The maximum zone-centre phonon frequencies without LO shift shown here for 10 crystals that contain oxygen come from PBE+D3 calculations run in SIESTA. No calculation is needed for the mean atomic mass, since the formula fixes it.

```
crystal,"max. phonon at Γ, no LO shift (cm⁻¹)",mean atomic mass (u)
Sb2IBrO2 (P4mm),445.39,80.4
As2IBrO2 (P4mm),459.11,64.8
SrMg2CO (P3m1),497.03,32.8
LiInO2 (I4_1/amd),533.13,38.4
In2IBrO2 (P4mm),554.45,78.1
LiAuO (I4/mmm),681.32,73.3
Lu2AlGaO6 (R3),684.02,54.3
GeO2 (rutile),796.28,34.9
NaNO3 (R-3c),1347.39,17.0
KNaH2O2 (Pm),3610.07,16.0
```

The mean atomic mass and the maximum zone-centre phonon frequency without LO shift mostly move in opposite directions, so a higher mean atomic mass usually means a lower maximum zone-centre phonon frequency without LO shift. Compare LiAuO with SrMg2CO. Although the mean atomic mass of LiAuO is higher (73.3 u against 32.8 u), its maximum zone-centre phonon frequency without LO shift is higher, at 681.32 cm⁻¹ against 497.03 cm⁻¹. Among these, KNaH2O2 has the highest maximum zone-centre phonon frequency without LO shift (3610.07 cm⁻¹) and Sb2IBrO2 has the lowest maximum zone-centre phonon frequency without LO shift (445.39 cm⁻¹).